Calculations with MACE-MPA-0+D3(BJ) in MACE 0.3.16 were made for 14 crystals of space group Cm, and the volume per atom, formation energy and density obtained from them are listed below. The mean atomic mass was not a result of the calculations. It followed directly from the formula.

| crystal | volume per atom (Å³) | formation energy (eV/atom) | mean atomic mass (u) | density (g/cm³) |
|---|---|---|---|---|
| Bi5SbTe8S | 32.6 | -0.247 | 148.0 | 7.53 |
| WMoTe4 | 24.9 | -0.176 | 131.7 | 8.79 |
| W3MoTe4Se4 | 22.6 | -0.362 | 122.8 | 9.03 |
| Bi5SbTe2S7 | 27.5 | -0.413 | 109.8 | 6.62 |
| AlGa2In3Sb6 | 31.7 | -0.060 | 103.5 | 5.43 |
| MoTeS | 21.6 | -0.580 | 85.2 | 6.56 |
| W4MoS10 | 17.6 | -0.965 | 76.8 | 7.23 |
| WMo3Se4S4 | 19.0 | -0.815 | 76.3 | 6.66 |
| In8AsP7 | 26.2 | -0.178 | 75.6 | 4.79 |
| Sn2SeS3 | 23.0 | -0.514 | 68.8 | 4.97 |
| Sn4SeS7 | 22.6 | -0.532 | 64.9 | 4.76 |
| Zn3AlGa2Tl3O12 | 12.4 | -1.634 | 55.6 | 7.45 |
| GeSn3O8 | 13.4 | -1.726 | 46.4 | 5.73 |
| MgZn3O4 | 12.1 | -1.895 | 35.6 | 4.89 |

Crystals with a larger volume per atom tended to have a higher formation energy as well. This did not hold for Bi5SbTe8S and WMoTe4. The volume per atom of Bi5SbTe8S was larger (32.6 Å³ against 24.9 Å³), while its formation energy was lower (-0.247 eV/atom against -0.176 eV/atom). The mean volume per atom was 12.6 Å³ for the 3 crystals that contain oxygen and 24.5 Å³ for the others.